This table covers 16 crystals that contain hafnium. It shows formation energies. These were computed with PBE, using CP2K. Unlike the other columns, the mean atomic mass is not computed. The formula gives it.

```
crystal,structure,mean atomic mass (u),formation energy (eV/atom)
Hf2TiCrN4,P2/m,64.11,-1.4988
HfSi2GeO8,P222_1,36.27,-2.4223
Li6Hf2O7,C2/c,34.04,-2.6890
Zr7HfN8,I4/mmm,58.07,-1.8178
HfTiSbP,P-6m2,94.77,-0.9650
Zr5HfN6,C2/m,59.89,-1.8239
Hf2Si4GeSnO16,P-4m2,38.19,-2.4594
HfTiMoN3,Imm2,60.72,-1.2765
HfSnS4,Imma,70.91,-0.9268
ZrHfVRe3,P6_3mc,146.55,-0.3925
HfSiGeN4,I2_12_12_1,47.89,-0.8558
HfTaZnRe,F-43m,152.76,-0.1839
Li2HfWO6,C2,47.22,-2.6224
Hf4CN3,C2/m,96.00,-1.7212
HfTi2NbO8,Cm,41.26,-2.9999
Hf3Ti5Si8,Pm,62.47,-0.7824
```

HfTaZnRe has the highest formation energy, at -0.1839 eV/atom. HfTi2NbO8 has the lowest, at -2.9999 eV/atom. Sort the crystals by mean atomic mass. The formation energy then mostly rises along the list. So a higher mean atomic mass tends to go with a higher formation energy.

The tendency does not hold for Hf4CN3 and HfSiGeN4. The mean atomic mass is 96.00 u for Hf4CN3 and 47.89 u for HfSiGeN4. The formation energy is -1.7212 eV/atom for Hf4CN3 and -0.8558 eV/atom for HfSiGeN4, so lower for Hf4CN3. 5 crystals here contain oxygen. Their mean formation energy is -2.6386 eV/atom. For the others, it is -1.1131 eV/atom. The mean atomic mass of HfSiGeN4 is 47.89 u. For Li2HfWO6, it is 47.22 u, nearly the same. But the formation energy values are -0.8558 eV/atom and -2.6224 eV/atom.